**Values of distance to the site's neighbours, density of states near the Fermi level and change in volume per atom for point defects in crystals that contain tin**

Values of distance to the site's neighbours, density of states near the Fermi level and change in volume per atom are given for 15 point defects in crystals that contain tin. They were obtained from r2SCAN calculations run in VASP.

```
crystal	crystal structure	defect	mean distance to neighbours (Å)	DOS within 0.4 eV of the Fermi level (states/eV per atom)	change in volume (%)
Si7Sn	P3m1	In-doped, cell of 32 atoms	2.534	0.1	1.7
Sn	P6_3/mmc	3.12% P	2.691	0.1	-1.2
SiGeSn	P3m1	Al-doped, cell of 24 atoms	2.456	0.1	-2.0
Ge3Sn	R3m	8.33% P	2.499	0.2	0.1
Si5Ge2SnC2	R3m	25% B	2.103	0.2	0.9
Si4Ge2SnC3	P3m1	N-doped, cell of 30 atoms	1.822	0.2	-0.1
Cu3Sn4O12	Im-3	12.5% Ge	1.931	0.2	-2.1
CdSnB4	Pmmm	Li-doped, cell of 24 atoms	2.670	0.2	-2.7
Cu3Sn	P6_3/mmc	8.33% Pt	2.739	0.3	1.7
SnSb2Te2S2	R-3m	25% Ag	2.803	0.3	-2.2
MgCuSn	half-Heusler	Cd-doped, cell of 24 atoms	2.693	0.3	0.6
CuAu5Sn6	P-3m1	20% Zn	2.774	0.3	-0.8
AuSn	NiAs type	6.25% Pd	2.819	0.4	-1.5
PtSn	NiAs type	In-doped, cell of 32 atoms	2.783	0.4	0.0
NaSn5	P-42_1m	W-doped, cell of 24 atoms	3.622	0.4	-1.4
```

W-doped NaSn5 has the largest distance to the site's neighbours in the table, 3.622 Å. The smallest is that of N-doped Si4Ge2SnC3, 1.822 Å. A higher density of states near the Fermi level mostly goes with a larger distance to the site's neighbours in these crystals. The trend does not hold for Si5Ge2SnC2 with 25% B relative to Sn with 3.12% P: density of states near the Fermi level 0.2 states/eV per atom against 0.1 states/eV per atom, distance to the site's neighbours 2.103 Å against 2.691 Å. The crystal with the higher density of states near the Fermi level thus has the smaller distance to the site's neighbours.